The table below lists minimum direct gap, ionisation energy and electron affinity for 9 films that contain selenium. All values were calculated with PW91 in SIESTA 5.4.2. The geometries come from an earlier relaxation with PBEsol. That is not the method behind the values here.

| crystal | crystal structure | film | minimum direct gap (eV) | ionisation energy (eV) | electron affinity (eV) |
|---|---|---|---|---|---|
| MgSe(11-20) | wurtzite | 4.2 Å | 3.5 | 6.33 | 3.0 |
| AlInSe3(11-20) | R3c | 10.0 Å | 0.9 | 5.73 | 4.9 |
| HgCdSe2(11-20) | P3m1 | 4.3 Å | 2.1 | 5.60 | 3.5 |
| Pb5TeSeS3(11-20) | R3m | 8.6 Å | 1.2 | 4.55 | 3.4 |
| OsSe2(001) | Pa-3 | 8.9 Å | 0.3 | 4.78 | 4.5 |
| CsRbSe(100) | P4/nmm | 11.5 Å | 1.9 | 2.70 | 0.8 |
| Pb5Se4S(110) | I4/mmm | 6.1 Å | 1.3 | 4.40 | 3.1 |
| Pb5Te2Se2S(11-20) | R3m | 8.8 Å | 1.1 | 4.67 | 3.6 |
| Cd5SeS4(11-20) | R3m | 8.3 Å | 1.8 | 5.86 | 4.0 |

Minimum direct gap and electron affinity mostly move in opposite directions. Where the minimum direct gap is larger, the electron affinity is usually smaller. HgCdSe2(11-20) is one case that doesn't fit. Its minimum direct gap of 2.1 eV is larger than the 1.3 eV of Pb5Se4S(110). Its electron affinity of 3.5 eV is larger than the 3.1 eV of Pb5Se4S(110). The electron affinity ranges from 0.8 eV for CsRbSe(100) to 4.9 eV for AlInSe3(11-20).